For 14 crystals of space group P-3m1 that contain oxygen, the volume per atom, formation energy and net spin moment per atom were calculated with PBEsol in VASP. The values are collected in the following table.

| crystal | volume per atom (Å³) | formation energy (eV/atom) | net moment per atom (μB) |
|---|---|---|---|
| BaSr2Mn3O9 | 11.159 | -2.3253 | 0.600 |
| Na2MnO2 | 14.237 | -1.2920 | 0.836 |
| Sr3Zr2RuO9 | 13.308 | -2.8925 | 0.133 |
| CsVMo2O8 | 18.415 | -2.1958 | 0.167 |
| Li2CrO2 | 8.902 | -1.5096 | 0.795 |
| YbGdAl2O6 | 11.631 | -3.3573 | 0.700 |
| BaMoP2O8 | 14.496 | -2.4410 | 0.167 |
| TiNb2O6 | 9.815 | -2.6421 | 0.032 |
| Na2NiO2 | 13.595 | -0.9267 | 0.260 |
| TiZnAg2O4 | 12.226 | -1.3704 | 0.067 |
| Nd2SeO2 | 18.412 | -3.0297 | 1.200 |
| Ba2ReGeO6 | 14.869 | -2.0470 | 0.267 |
| Li4ZnFeO4 | 8.590 | -1.5909 | 0.400 |
| Cr2CdSiO6 | 11.429 | -1.6325 | 0.413 |

Of all entries, Nd2SeO2 shows the largest net spin moment per atom and TiNb2O6 the smallest, with values of 1.200 μB and 0.032 μB. No clear trend connects the formation energy with the net spin moment per atom among these crystals.